# Electron affinity, band gap and ionisation energy computed for films with (001) faces

We calculate the electron affinity, band gap and ionisation energy of 7 films with (001) faces with WC in GPAW 26.7.0, and the following table reports the results. Before these calculations, we relax the crystal structures with PBE.

```
crystal        crystal structure                    film  electron affinity (eV)  band gap (eV)  ionisation energy (eV)
PbSe(001)              rock salt                  18.6 Å                     3.8           0.77                     4.6
Si(001)                  diamond        13.7 Å, H-capped                     4.0           0.94                     4.9
MgTi2O5(001)                Cmcm                   5.1 Å                     3.5           2.59                     6.1
LiAlO2(001)             P4_12_12                   4.7 Å                     2.6           3.52                     6.1
Ti3Se2O4(001)                  –  7 Å, Se at the surface                     5.6           0.54                     6.2
TaAlO4(001)                 C2/m                  12.4 Å                     3.1           3.82                     6.9
MgF2(001)                 rutile                   4.6 Å                     1.8           5.75                     7.6
```

For the band gap, MgF2(001) marks the upper end of the table at 5.75 eV, and Ti3Se2O4(001) marks the lower end at 0.54 eV. Crystals with a larger electron affinity mostly have a smaller band gap. One exception concerns Si(001) and PbSe(001): Si(001) has the larger electron affinity, 4.0 eV compared with 3.8 eV, but its band gap, 0.94 eV, is larger than the 0.77 eV of PbSe(001).